Entries: 7 films with (001) faces that contain silicon. For each, work function and density of states near the Fermi level as calculated with AM05 (SIESTA). Crystal structures were relaxed with PBE before these calculations.

| crystal | crystal structure | film | work function (eV) | DOS within 0.2 eV of the Fermi level (states/eV per atom) |
|---|---|---|---|---|
| SrPtSi(001) | P2_13 | 6.5 Å | 2.9 | 0.42 |
| NiSi(001) | Pnma | 8.4 Å | 4.3 | 0.47 |
| ZrSi2(001) | Cmcm | 5.5 Å | 4.1 | 0.50 |
| Ti4Si3Sn(001) | – | 10 Å, Sn at the surface | 3.7 | 0.62 |
| Ti4AlSi3(001) | – | 10 Å, Al at the surface | 3.9 | 0.82 |
| Ti4PtSi3(001) | – | 10 Å, Pt at the surface | 4.0 | 0.94 |
| TiSi(001) | Pnma | 5.0 Å | 4.0 | 1.22 |

The largest work function belongs to NiSi(001) (4.3 eV) and the smallest to SrPtSi(001) (2.9 eV). Density of states near the Fermi level versus work function: no discernible pattern.